The following table gives calculated values of transverse speed of sound, Young's modulus and effective electron mass for 9 crystals that contain phosphorus. All values were obtained with PBE in the unnamed code.

<table>
<tr><th>crystal</th><th>structure</th><th>transverse speed of sound (km/s)</th><th>Young's modulus (GPa)</th><th>electron mass (mₑ)</th></tr>
<tr><td>K2NaAlAsP</td><td>Ima2</td><td>2.517</td><td>37.37</td><td>0.178</td></tr>
<tr><td>CaCdPF</td><td>P4/nmm</td><td>2.236</td><td>58.98</td><td>0.214</td></tr>
<tr><td>Al2In4As5P</td><td>P1</td><td>2.544</td><td>77.95</td><td>0.029</td></tr>
<tr><td>Al3In3SbAs3P2</td><td>P31m</td><td>2.661</td><td>79.03</td><td>0.058</td></tr>
<tr><td>Ga5InAs3P3</td><td>P31m</td><td>2.958</td><td>101.45</td><td>0.053</td></tr>
<tr><td>AlGa2As2P</td><td>Pm</td><td>3.199</td><td>107.37</td><td>0.074</td></tr>
<tr><td>BeSnP2</td><td>I-42d</td><td>3.594</td><td>123.20</td><td>0.328</td></tr>
<tr><td>TaNbP2O10</td><td>P4mm</td><td>3.503</td><td>145.49</td><td>1.633</td></tr>
<tr><td>OsSbP</td><td>Pmn2_1</td><td>3.246</td><td>266.39</td><td>0.647</td></tr>
</table>

A higher transverse speed of sound is, for the most part, accompanied by a higher Young's modulus. One departure concerns BeSnP2 and OsSbP. With a transverse speed of sound of 3.594 km/s, BeSnP2 exceeds OsSbP (3.246 km/s), while its Young's modulus, at 123.20 GPa, is lower than that of OsSbP, at 266.39 GPa.

The 5 crystals that contain arsenic have a mean Young's modulus of 80.63 GPa, compared with 148.51 GPa for the remainder. Within this set, the highest Young's modulus belongs to OsSbP (266.39 GPa), while the lowest Young's modulus is found for K2NaAlAsP (37.37 GPa). Whether all of these crystals can actually be made is not something calculations of this kind reveal, and several exist only on paper.